# Crystals that contain tin: formation energy and band gap

This table gives the formation energy and band gap of 6 crystals that contain tin. The figures were calculated, using PBE within VASP 6.6.1. Unlike the other columns, the mean atomic mass is fixed by the formula and was not computed.

| crystal | structure | formation energy (eV/atom) | mean atomic mass (u) | band gap (eV) |
|---|---|---|---|---|
| Si2SnCO8 | C2 | -1.901 | 26 | 2.925 |
| SrMg2Sn2S5 | I4/mmm | -1.092 | 53 | 0.247 |
| MgSnTeSe | Ima2 | -0.564 | 87 | 0.168 |
| Na6ZnAlSn | Cm | -0.030 | 39 | 0.000 |
| LaLuSn6 | P4/mmm | -0.456 | 128 | 0.000 |
| Si4Ge7Sn | Cm | 0.061 | 62 | 0.000 |

As a general trend, a crystal with a larger band gap tends to have a lower formation energy.

Some of these crystals exist only on paper, and calculations of this kind do not show whether all of them can be made.